### Calculated distance to the site's neighbours, density of states near the Fermi level and change in volume per atom of point defects in crystals that contain sulfur

The table that follows reports the distance to the site's neighbours, density of states near the Fermi level and change in volume per atom of 16 point defects in crystals that contain sulfur, each calculated with r2SCAN in VASP.

```
crystal    crystal structure                                         defect  mean distance to neighbours (Å)  DOS within 0.4 eV of the Fermi level (states/eV per atom)  change in volume (%)
TaPbS2              P6_3/mmc                                          25% O                             2.21                                                      0.301                -8.546
Co3Pb2S2                R-3m                                         25% Al                             2.77                                                      0.389                -5.840
Cu3SbS4                I-42m                     Ge-doped, cell of 32 atoms                             2.27                                                      0.308                -1.989
ZrS                     Pmmn  25% Hf, +1% biaxial strain in the (100) plane                             2.67                                                      0.548                -1.786
Cd2SnSe2S               P3m1                                       12.5% Ga                             2.80                                                      0.136                -0.840
Hf2S                P6_3/mmc                     Nb-doped, cell of 24 atoms                             2.56                                                      0.498                -0.839
CuAsS                   Pnma                     Ge-doped, cell of 24 atoms                             2.41                                                      0.186                -0.187
ReMoTe2S2               Imm2                                        12.5% P                             2.37                                                      0.451                 0.011
Ir3S8                    R-3                     As-doped, cell of 33 atoms                             2.41                                                      0.213                 0.057
ScS                rock salt                      P-doped, cell of 32 atoms                             2.57                                                      0.506                 0.426
YS                 rock salt                                       6.25% Se                             2.86                                                      0.455                 0.939
CrS2                    Pa-3                                       6.25% Cl                             2.56                                                      0.176                 1.420
Cd4Se3S                Pm-3m                                         25% In                             2.83                                                      0.132                 1.668
NiS                NiAs type                                       16.7% Cu                             2.48                                                      0.682                 2.059
Ti2SeS                  Imm2                                         25% Te                             2.66                                                      0.325                 3.423
NiS2                    Pa-3                                         25% Sn                             2.72                                                      0.711                12.791
```

Among these crystals, NiS2 with 25% Sn has the highest density of states near the Fermi level at 0.711 states/eV per atom, while Cd4Se3S with 25% In has the lowest at 0.132 states/eV per atom. Across these crystals, knowing the density of states near the Fermi level says little about the change in volume per atom. Averaged over the 3 crystals that contain selenium, the density of states near the Fermi level is 0.198 states/eV per atom, compared with 0.417 states/eV per atom for the remaining ones.